Computed longitudinal speed of sound, shear modulus and mean nearest-neighbour distance for crystals that contain platinum

The table lists the calculated longitudinal speed of sound, shear modulus and mean nearest-neighbour distance of 10 crystals that contain platinum, obtained with SevenNet-l3i5 in SevenNet 0.13.0. Unlike the other columns, the mean atomic mass follows directly from the formula.

```
crystal,structure,longitudinal speed of sound (km/s),shear modulus (GPa),mean atomic mass (u),mean nearest-neighbour distance (Å)
NiPdPt2,Pmmm,4.33,56.9,139,2.6961
Nb6InPt,Pm-3,4.87,46.3,108,2.6677
PtS,rock salt,3.62,13.6,114,2.5495
Pt2SeS,P4/mmm,3.88,30.6,125,2.5916
NiPt2Sn,P4/mmm,4.06,50.6,142,2.8057
PdPtSiGe,Pm,4.15,28.7,101,2.4966
Mn3Co2Pt5,P2/m,4.25,73.2,126,2.6322
TiAl9Ni2Pt3,R3,4.98,37.6,66,2.5201
Co2CuPt,P2/m,4.92,64.9,94,2.5626
Co2NiPt,P4/mmm,5.29,95.9,93,2.5315
```

In the table, the highest longitudinal speed of sound belongs to Co2NiPt (5.29 km/s) and the lowest longitudinal speed of sound to PtS (3.62 km/s). Where the mean atomic mass is higher, the longitudinal speed of sound is mostly lower. One exception is NiPdPt2, whose mean atomic mass (139 u) is higher than that of PtS (114 u) while its longitudinal speed of sound (4.33 km/s) is higher than that of PtS (3.62 km/s). For the 3 crystals that contain cobalt, the mean longitudinal speed of sound is 4.82 km/s, compared with 4.27 km/s for the rest.